Computed change in volume per atom, distance to the site's neighbours and substitution energy for arsenic-doped crystals that contain sulfur

The table reports change in volume per atom, distance to the site's neighbours and substitution energy for 8 arsenic-doped crystals that contain sulfur. These values were not measured but calculated, with MACE-MPA-0+D3(BJ) in MACE.

```
crystal    crystal structure                                                                defect  change in volume (%)  mean distance to neighbours (Å)  substitution energy (eV)
WSeS                   P-6m2                                            As-doped, cell of 36 atoms                  0.76                             2.53                       1.9
WS2                 P6_3/mmc  As-doped, +2.4% biaxial strain in the (0001) plane, cell of 24 atoms                  0.58                             2.55                       1.7
ZnHgTeS                 Pmm2                                            As-doped, cell of 32 atoms                 −1.45                             2.49                       0.5
GaIn3Se3S               P3m1                                            As-doped, cell of 32 atoms                 −0.60                             2.47                       1.4
Al8Se7S                 P3m1                                            As-doped, cell of 64 atoms                  0.52                             2.39                       1.7
ZrHf2S6                P-3m1                                            As-doped, cell of 36 atoms                  0.35                             2.72                       2.4
Pd3P2S8                P-3m1                                            As-doped, cell of 26 atoms                  0.09                             2.25                       1.2
Cd3TeSeS                  Cm                                            As-doped, cell of 24 atoms                 −1.40                             2.57                       0.9
```

The change in volume per atom is largest for As-doped WSeS (0.76 %) and smallest for As-doped ZnHgTeS (−1.45 %). A broad positive relation between substitution energy and change in volume per atom is seen: the crystals with a higher substitution energy mostly show a larger change in volume per atom. The tendency does not hold for As-doped ZrHf2S6 and As-doped WS2. With a substitution energy of 2.4 eV, As-doped ZrHf2S6 exceeds As-doped WS2 (1.7 eV), but its change in volume per atom, 0.35 %, is smaller than that of As-doped WS2, 0.58 %.

Only neutral defects are considered, with energies referred to the pure elements as the source and sink of atoms.